# Crystals of space group R3m: band gaps from calculation

Unnamed-code calculations at the HISS level supplied the band gaps of the 8 crystals of space group R3m collected here. These calculations start from structures that had already been relaxed with r2SCAN. One column stands apart: the mean atomic mass follows from the composition, not from the calculations.

```
crystal,mean atomic mass (u),band gap (eV)
Zn2CdHgTe4,119.3,1.38
Zn2CdHgSe4,95.0,1.36
Zn2CdHgS4,71.5,2.08
Ga7As6P,69.2,1.89
Ti2GaN,44.9,0.00
KNbO3,36.0,4.37
KNaNb2O6,34.4,4.40
NaNbO3,32.8,4.48
```

A larger band gap generally goes with a lower mean atomic mass here, although individual crystals may not follow it. The rule does not hold for every pair. Zn2CdHgTe4 has a larger band gap than Ti2GaN (1.38 eV against 0.00 eV), yet a higher mean atomic mass (119.3 u against 44.9 u). No simple trend in band gap appears down the group: Zn2CdHgS4 2.08 eV, Zn2CdHgSe4 1.36 eV, Zn2CdHgTe4 1.38 eV.